## Lattice parameter c, elastic constant C44, elastic constant C12 and elastic constant C13 of crystals of space group P4/mmm

For this table I ran the unnamed code with rVV10 on 6 crystals of space group P4/mmm and took their lattice parameter c, elastic constant C44, elastic constant C12 and elastic constant C13 from the output.

| crystal | c (Å) | C44 (GPa) | C12 (GPa) | C13 (GPa) |
|---|---|---|---|---|
| Ba2TiRuO6 | 8.13 | 101.99 | 112.4 | 103.0 |
| CdPbS2 | 5.80 | 20.88 | 55.1 | 27.6 |
| TiInP2 | 5.57 | 30.77 | 70.2 | 44.1 |
| YInP2 | 5.78 | 24.38 | 56.3 | 39.7 |
| CdSnS2 | 5.71 | 21.90 | 54.6 | 30.9 |
| CdGeS2 | 5.51 | 29.08 | 54.8 | 33.0 |

The elastic constant C44 ranges from 20.88 GPa for CdPbS2 up to 101.99 GPa for Ba2TiRuO6. There is a loose tendency for crystals with a higher elastic constant C13 to have a higher elastic constant C44 too. YInP2 and CdGeS2 don't fit the trend. Although YInP2 has the higher elastic constant C13 (39.7 GPa versus 33.0 GPa), its elastic constant C44 is lower: 24.38 GPa against 29.08 GPa.